**Calculated elastic constant C11, Debye temperature and Poisson's ratio for crystals of space group R-3m that contain nitrogen**

The table holds calculated elastic constant C11, Debye temperature and Poisson's ratio for 12 crystals of space group R-3m that contain nitrogen. All runs used PET-OMAD-S+D3(BJ) in UPET.

```
crystal,C11 (GPa),elastic Debye temperature (K),Poisson's ratio
Y2Al5InN8,436.0,780,0.222
GaAlN2,555.8,857,0.240
Sc6GaN7,437.0,819,0.224
Y2Al3In3N8,344.8,599,0.269
Si3Ge3N8,587.3,975,0.193
GaInN2,354.2,539,0.278
ZnSiN2,545.3,721,0.308
YSc6N7,416.8,862,0.171
YScGa2N4,372.1,531,0.331
ScAl2GaN4,499.7,917,0.205
ScGaN2,435.5,661,0.291
Sc6AlN7,457.0,925,0.197
```

For elastic constant C11, the range runs from 344.8 GPa for Y2Al3In3N8 up to 587.3 GPa for Si3Ge3N8. The Debye temperature and the elastic constant C11 tend to rise together in this table. YSc6N7 and ZnSiN2 do not fit the tendency. With 862 K against 721 K, YSc6N7 has the higher Debye temperature, while its elastic constant C11 of 416.8 GPa is lower than the 545.3 GPa of ZnSiN2. A second exception: Sc6AlN7 has the higher Debye temperature (925 K against 857 K for GaAlN2), yet its elastic constant C11 is lower (457.0 GPa against 555.8 GPa). GaAlN2 and YSc6N7 share almost the same Debye temperature, at 857 K and 862 K, but their elastic constant C11 differs, 555.8 GPa for GaAlN2 and 416.8 GPa for YSc6N7.